## Table of formation energy and volume per atom for crystals of space group Pm-3m

The table lists 8 crystals of space group Pm-3m. For each one it gives the formation energy and volume per atom. All values were calculated with PET-OMAD-S in UPET 0.3.1.

```
crystal   formation energy (eV/atom)  volume per atom (Å³)
In4AsN3                        0.500                 15.38
Cs3RbH4                       −0.190                 29.44
Sc3PbS4                       −1.443                 19.37
LaSc3N4                       −1.527                 13.15
SrCa3Te4                      −1.667                 32.43
Ti3AlN4                       −1.726                  9.16
La4PSe3                       −1.808                 27.20
Y4Se3S                        −1.920                 22.29
```

The formation energy is highest for In4AsN3 (0.500 eV/atom) and lowest for Y4Se3S (−1.920 eV/atom). Plot formation energy against volume per atom for these crystals. The points show no clear pattern.